Table of oxygen vacancies with gap between filled and empty levels and defect formation energy

Here we collect gap between filled and empty levels and defect formation energy of 9 oxygen vacancies, each value calculated with PBEsol using Quantum ESPRESSO.

```
crystal	crystal structure	defect	gap between filled and empty levels (eV)	defect formation energy (eV)
CdO	zinc blende	O vacancy, cell of 31 atoms	1.07	2.3
Ge2N2O	Cmc2_1	O vacancy, cell of 29 atoms	2.71	3.3
WO3	P4/nmm	O vacancy (next to 2 W), cell of 31 atoms	0.00	3.7
Hf2SiGeO8	I-4m2	O vacancy (next to 1 Ge), cell of 35 atoms	3.70	3.7
CsSbP2O8	P-3	O vacancy (4-fold site), cell of 35 atoms	2.59	3.9
Al3InO6	R3	O vacancy (4-fold site), cell of 39 atoms	2.65	4.8
MgZnO2	P4/mmm	O vacancy (next to 4 Mg and 2 Zn), cell of 31 atoms	1.51	5.6
HfTi2VO8	Pm	O vacancy (site 6 of 8), cell of 23 atoms	0.25	6.0
Li3BrO	Pm-3m	O vacancy, cell of 39 atoms	1.18	6.5
```

The O vacancy in Hf2SiGeO8 has the largest gap between filled and empty levels in the table, at 3.70 eV, and the O vacancy in WO3 the smallest, at 0.00 eV. The defect formation energy does not follow the gap between filled and empty levels in any clear way here.

Defect energies refer to neutral defects, with atoms exchanged with the pure elements.